# Values of lattice parameter a and formation energy obtained for crystals of space group P-43n

Calculations with r2SCAN in VASP gave the lattice parameter a and formation energy of 8 crystals of space group P-43n, which are collected in the table below.

<table>
<tr><th>crystal</th><th>a (Å)</th><th>formation energy (eV/atom)</th></tr>
<tr><td>Li3SbO4</td><td>5.5932</td><td>-1.8871</td></tr>
<tr><td>Ag3NO4</td><td>5.8483</td><td>-0.0744</td></tr>
<tr><td>Ag3PO4</td><td>6.0165</td><td>-1.2570</td></tr>
<tr><td>Ag3AsO4</td><td>6.1444</td><td>-0.7710</td></tr>
<tr><td>Na3SbO4</td><td>6.1941</td><td>-1.7329</td></tr>
<tr><td>Ag3SbO4</td><td>6.2700</td><td>-0.6764</td></tr>
<tr><td>Au3SbO4</td><td>6.2772</td><td>-0.2142</td></tr>
<tr><td>K3SbO4</td><td>6.9022</td><td>-1.7272</td></tr>
</table>

Across these crystals, the formation energy varied without any evident pattern with respect to the lattice parameter a. The formation energy of Ag3AsO4 was -0.7710 eV/atom and that of Na3SbO4 was -1.7329 eV/atom, a clear difference, while their lattice parameter a was nearly equal at 6.1444 Å and 6.1941 Å.